**Data for point defects in crystals that contain tellurium: distance to the site's neighbours and maximum gap near the Fermi level**

The following table contains calculated values of the distance to the site's neighbours and maximum gap near the Fermi level for 10 point defects in crystals that contain tellurium. The calculations were carried out in VASP 6.6.1 with r2SCAN.

```
crystal      crystal structure                             defect  mean distance to neighbours (Å)  max. gap near the Fermi level (eV)
CdTe                  wurtzite         Sn-doped, cell of 36 atoms                             3.06                                 0.7
Cd2HgTe3                  P3m1          P-doped, cell of 24 atoms                             2.51                                 0.5
BiSb3Te2Se4                  –  Br-doped, sheet, cell of 20 atoms                             3.24                                 0.6
Cd4TeSe2S                 Pmm2                            12.5% P                             2.50                                 0.9
GaInTe2                      –                    11.1% Ge, sheet                             2.76                                 0.8
Pb6Te5Se                 P-3m1         Na-doped, cell of 36 atoms                             3.20                                 1.1
LaTeCl                    Pnma                             25% Br                             3.58                                 1.4
MgCu2GeTe4               I-42m         Cd-doped, cell of 32 atoms                             2.81                                 0.5
VAg3Te4                  P-43m                           12.5% Bi                             2.78                                 0.4
Cd2TeSe                    R3m         As-doped, cell of 28 atoms                             2.59                                 0.8
```

LaTeCl with 25% Br is found to have the largest distance to the site's neighbours in the table (3.58 Å), while Cd4TeSe2S with 12.5% P has the smallest (2.50 Å). Within this table, the maximum gap near the Fermi level gives no clear indication of the distance to the site's neighbours. Taken together, the 4 crystals that contain cadmium give a mean distance to the site's neighbours of 2.67 Å, the remaining ones a mean of 3.06 Å.